Here are the calculated band gap and net spin moment per atom for 7 crystals of space group F-43m, obtained with SCAN in GPAW. The crystal structures had been relaxed with PBEsol before these calculations. For completeness: the mean atomic mass is derived from the formula alone.

```json
[
  {"crystal": "MnAlFeAu", "band gap (eV)": 0.00, "mean atomic mass (u)": 84, "net moment per atom (μB)": 1.244},
  {"crystal": "MnAlFePt", "band gap (eV)": 0.00, "mean atomic mass (u)": 83, "net moment per atom (μB)": 1.007},
  {"crystal": "MnAlFeNi", "band gap (eV)": 0.00, "mean atomic mass (u)": 49, "net moment per atom (μB)": 1.000},
  {"crystal": "CsNaMnH6", "band gap (eV)": 3.36, "mean atomic mass (u)": 24, "net moment per atom (μB)": 0.333},
  {"crystal": "CsRbMnH6", "band gap (eV)": 3.50, "mean atomic mass (u)": 31, "net moment per atom (μB)": 0.333},
  {"crystal": "CsKMnH6", "band gap (eV)": 3.50, "mean atomic mass (u)": 26, "net moment per atom (μB)": 0.333},
  {"crystal": "RbKVF6", "band gap (eV)": 0.00, "mean atomic mass (u)": 32, "net moment per atom (μB)": 0.111}
]
```

As a tendency, a larger net spin moment per atom goes with a higher mean atomic mass. An exception is CsNaMnH6: its net spin moment per atom is larger than that of RbKVF6 (0.333 μB against 0.111 μB), yet its mean atomic mass is lower (24 u against 32 u). The net spin moment per atom of MnAlFePt is 1.007 μB, that of MnAlFeNi 1.000 μB, almost equal. Their mean atomic masses differ clearly, 83 u against 49 u.